Calculated ionisation energy, minimum direct gap, electron affinity and mean nearest-neighbour distance of films that contain chlorine

We calculated the ionisation energy, minimum direct gap, electron affinity and mean nearest-neighbour distance of 13 films that contain chlorine with PBE, using GPAW 26.7.0, and the results are listed below.

```
crystal          crystal structure                   film  ionisation energy (eV)  minimum direct gap (eV)  electron affinity (eV)  mean nearest-neighbour distance (Å)
CsCl(001)                rock salt                  3.5 Å                     5.6                    4.365                    1.26                               3.5305
KCl(110)                         –  8 Å, K at the surface                     5.5                    4.131                    1.40                               3.2845
BaBrCl(100)                 P4/nmm                  9.9 Å                     6.7                    4.771                    2.05                               3.1502
K5Br2Cl3(100)                 C2/m                  6.6 Å                     5.3                    3.257                    2.11                               2.9912
K4NaCl5(100)                  C2/m                 12.8 Å                     4.8                    3.720                    1.10                               2.9679
CsRbClF(110)                  P4mm                  6.3 Å                     5.8                    4.647                    1.17                               2.8246
AgCl(001)                rock salt                  8.4 Å                     5.6                    2.498                    4.44                               2.7796
LiAg3Cl4(100)                 C2/m                 12.8 Å                     6.1                    1.748                    4.32                               2.5213
NaAgBrCl(11-20)                R3m                  4.1 Å                     6.5                    3.087                    3.46                               2.5097
LiCl(110)                rock salt                  3.6 Å                     7.1                    5.249                    1.83                               2.3070
CuCl(10-10)               wurtzite                 13.2 Å                     5.4                    1.103                    4.25                               2.2940
CuAgCl2(11-20)                P3m1                  3.9 Å                     5.2                    1.416                    3.73                               2.2856
RbClO3(11-20)                  R3m                 12.1 Å                     6.3                    5.311                    1.11                               1.8124
```

Among these crystals, RbClO3(11-20) has the largest minimum direct gap (5.311 eV) and CuCl(10-10) the smallest (1.103 eV). Crystals with a larger electron affinity tend to have a smaller minimum direct gap, though not in every case.

An example that breaks the pattern: LiCl(110) (electron affinity 1.83 eV, minimum direct gap 5.249 eV) and K4NaCl5(100) (electron affinity 1.10 eV, minimum direct gap 3.720 eV). Although the electron affinity of LiCl(110) is larger, its minimum direct gap is larger. The 4 crystals that contain silver have a mean minimum direct gap of 2.187 eV. For the others the mean is 4.062 eV.